The table gives the bulk modulus, longitudinal speed of sound, effective electron mass and Poisson's ratio calculated for 6 crystals of space group Amm2 that contain sulfur. The calculations were performed with VASP at the PBE level.

| crystal | bulk modulus (GPa) | longitudinal speed of sound (km/s) | electron mass (mₑ) | Poisson's ratio |
|---|---|---|---|---|
| Ag4SeS | 24.48 | 2.3 | 0.27 | 0.36 |
| Mg4TeS3 | 47.99 | 5.2 | 0.26 | 0.34 |
| Mg3ZnTeS3 | 51.21 | 5.0 | 0.22 | 0.33 |
| Mg2Zn2TeS3 | 53.03 | 4.9 | 0.19 | 0.32 |
| MgZn3TeS3 | 57.48 | 4.8 | 0.17 | 0.31 |
| K5PS4Cl2 | 12.88 | 3.4 | 0.50 | 0.29 |

The sequence obtained by sorting on the bulk modulus is the exact reverse of that obtained by sorting on the effective electron mass. Among the crystals considered, K5PS4Cl2 has the largest effective electron mass, at 0.50 mₑ, while the smallest effective electron mass, 0.17 mₑ, is obtained for MgZn3TeS3.

These calculations do not reveal whether each of the crystals can be produced. Several of them have so far been described only on paper.